**Point defects in crystals that contain aluminium: calculated outward shift of the neighbours and maximum shift of a host atom**

This table gives the outward shift of the neighbours and maximum shift of a host atom of 16 point defects in crystals that contain aluminium, as obtained from SevenNet-l3i5 calculations carried out in SevenNet 0.13.0.

```
crystal,crystal structure,defect,mean outward shift of neighbours (Å),max. shift of a host atom (Å)
Al4CuPt,R-3m,"Pt-on-Al antisite (10-fold site), cell of 24 atoms",-0.07,0.278
Al2AsP,P3m1,"As-on-Al antisite (next to 1 As and 3 P), cell of 32 atoms",0.05,0.060
GaAl3N4,Pm-3m,"N vacancy (next to 4 Al and 2 Ga), cell of 31 atoms",-0.05,0.759
Na2AlGaO4,C2/m,"Ga-on-Al antisite, cell of 32 atoms",0.07,0.069
GaAlN2,P-4m2,"Ga vacancy, cell of 31 atoms",0.18,0.177
AlGaInAs3,Imm2,"Ga vacancy, cell of 29 atoms",-0.22,0.264
AlIn3O6,R3,"Al vacancy, cell of 39 atoms",0.22,0.226
Li2Al3AgO6,C2/m,"Li-on-Al antisite (site 1 of 2), cell of 36 atoms",0.16,0.402
Al2GaIn3As6,P3m1,"Ga-on-As antisite (site 2 of 6), cell of 36 atoms",0.01,0.179
Al4CoCu2Ir,Cmm2,"Ir-on-Cu antisite, cell of 32 atoms",0.02,0.071
MnAlInO4,Imma,"O vacancy (next to 2 Al, 1 In and 1 Mn), cell of 27 atoms",0.02,0.794
AlFe3,Cu3Au type,"Fe-on-Al antisite, cell of 32 atoms",-0.01,0.016
Sc2AlN3,P-3m1,"Al-on-Sc antisite, cell of 24 atoms",-0.07,0.082
AlGa5Se6,–,"Se-on-Ga antisite (site 3 of 3), sheet, cell of 36 atoms",0.14,0.322
AlGaIn2P4,R3m,"Ga-on-Al antisite, cell of 32 atoms",0.02,0.023
EuAl2,cubic Laves,"Al-on-Eu antisite, cell of 24 atoms",-0.03,0.110
```

In this table, the outward shift of the neighbours and the maximum shift of a host atom show no clear relation to each other. Of all entries, the Al vacancy in AlIn3O6 shows the largest outward shift of the neighbours, at 0.22 Å, while the Ga vacancy in AlGaInAs3 shows the smallest outward shift of the neighbours, at −0.22 Å.